Here we have calculated the density and Poisson's ratio for 15 crystals that contain gold, using PET-OMat-S as the method and UPET as the program, and collected the results in a table.

```
crystal,density (g/cm³),Poisson's ratio
Mn2AlAu (Pmmm),9.34,0.27
In4NiAuSn4 (C2),8.10,0.35
Sr2Au3PdGe4 (Ibam),8.90,0.35
BaGa4Au3 (P4/mmm),9.34,0.37
NiAuSn6Bi2 (P2),8.84,0.38
La2MgAu2Sn (P3m1),8.43,0.38
La2AuPt (Amm2),10.39,0.39
In2AuSb3 (P-3m1),8.00,0.39
AgAu2Pt3 (C2),18.09,0.40
Cu2AuSn (P4/mmm),11.37,0.41
Ni2AuPd (I-4m2),12.67,0.41
YScGaAu (F-43m),7.68,0.41
MgAu3 (Cu3Au type),14.36,0.42
AgAuSn8 (C222),7.86,0.42
Zn3Al5Au4 (P-42m),8.25,0.46
```

Sorting the table by Poisson's ratio leaves the values of density in no recognisable order, so the two appear unrelated in this set.